**Crystals of space group R3: maximum atomic spin moment, band gap, mean nearest-neighbour distance and formation energy**

None of the values below were measured. The maximum atomic spin moment, band gap, mean nearest-neighbour distance and formation energy of these 8 crystals of space group R3 were calculated with PBE in GPAW 26.7.0. Measured band gaps are usually larger than those calculated with PBE.

| crystal | max. spin moment of an atom (μB) | band gap (eV) | mean nearest-neighbour distance (Å) | formation energy (eV/atom) |
|---|---|---|---|---|
| HfNi2SnO6 | 1.6 | 1.307 | 2.06 | −1.67 |
| SrMnFeBiO6 | 3.8 | 0.205 | 2.05 | −1.71 |
| Zr2FeCuO6 | 3.9 | 0.202 | 2.04 | −2.26 |
| Hf2FeCuO6 | 3.9 | 0.191 | 2.05 | −2.26 |
| Mn2CdSnO6 | 3.9 | 0.000 | 2.04 | −1.42 |
| Fe8Si6GeSn | 1.8 | 0.000 | 2.34 | −0.28 |
| MnSnTe3 | 3.6 | 0.000 | 2.77 | −0.14 |
| YTi3O6 | 0.8 | 0.000 | 2.03 | −2.96 |

Looking at mean nearest-neighbour distance alone, MnSnTe3 leads with 2.77 Å, and YTi3O6 trails with 2.03 Å. Where the formation energy is higher, the mean nearest-neighbour distance is mostly larger too. Mn2CdSnO6 and SrMnFeBiO6 go against this tendency. Mn2CdSnO6 has the higher formation energy (−1.42 eV/atom against −1.71 eV/atom), yet its mean nearest-neighbour distance is smaller than that of SrMnFeBiO6: 2.04 Å compared with 2.05 Å.